Crystals of three elements and their density and volume per atom

We calculated the density and volume per atom of 11 crystals of three elements at the SevenNet-l3i5 level with SevenNet. The values are listed in the table below. The mean atomic mass listed in the table is not a calculated quantity but follows directly from the chemical formula.

```
crystal,structure,mean atomic mass (u),density (g/cm³),volume per atom (Å³)
GePb2C,R3m,124.8,7.9,26.2
InTlS2,I4/mcm,95.8,5.9,27.1
In5AsP4,Imm2,77.3,4.7,27.0
LiAg2As,Heusler,74.4,7.1,17.3
LuTaO4,C2/c,70.0,9.7,12.0
Hf2TiS6,Immm,66.4,5.7,19.2
ZnCd5O6,P31m,60.3,6.2,16.2
La2CoO4,I4/mmm,57.2,6.8,13.9
YScO3,R32,36.4,4.5,13.4
TiAlP2,P-4m2,34.2,2.6,21.6
ZrSiO4,P2_1,30.6,4.9,10.3
```

In most cases, a crystal whose mean atomic mass is higher also has a volume per atom that is larger. The trend does not hold for LuTaO4 and TiAlP2. The mean atomic mass is higher for LuTaO4 (70.0 u) than for TiAlP2 (34.2 u), but the volume per atom of LuTaO4, 12.0 Å³, is smaller than the 21.6 Å³ of TiAlP2.